**Calculated values of formation energies for crystals that contain zirconium**

We calculated the formation energies of 9 crystals that contain zirconium with PBE, using VASP 6.6.1, and collect the results in the table below. Unlike the other columns, the mean atomic mass does not result from the calculations and is obtained from the formula alone.

| crystal | structure | formation energy (eV/atom) | mean atomic mass (u) |
|---|---|---|---|
| ZrHf2C3 | I4/mmm | −0.981 | 80.7 |
| Sr2ZrSnS6 | P-3m1 | −1.282 | 57.8 |
| ZrAl2PbO6 | P-3m1 | −2.518 | 44.8 |
| ZrW5N6 | C2/m | −0.199 | 91.2 |
| SrZrTiFeO6 | F-43m | −2.466 | 37.9 |
| ZrHfO4 | P2_12_12 | −3.491 | 55.6 |
| ZrPbTe3 | P6_3/mmc | −0.387 | 136.2 |
| Sr4ZrHfO8 | P2/m | −3.148 | 53.4 |
| Zr2CO | Fd-3m | −1.840 | 52.6 |

A higher mean atomic mass is, for most of the crystals, accompanied by a higher formation energy. For ZrHfO4 and SrZrTiFeO6 the trend is reversed: ZrHfO4 has the higher mean atomic mass of the two (55.6 u against 37.9 u), while its formation energy is lower (−3.491 eV/atom against −2.466 eV/atom). Values of the formation energy span the interval between −3.491 eV/atom, found for ZrHfO4, and −0.199 eV/atom, found for ZrW5N6.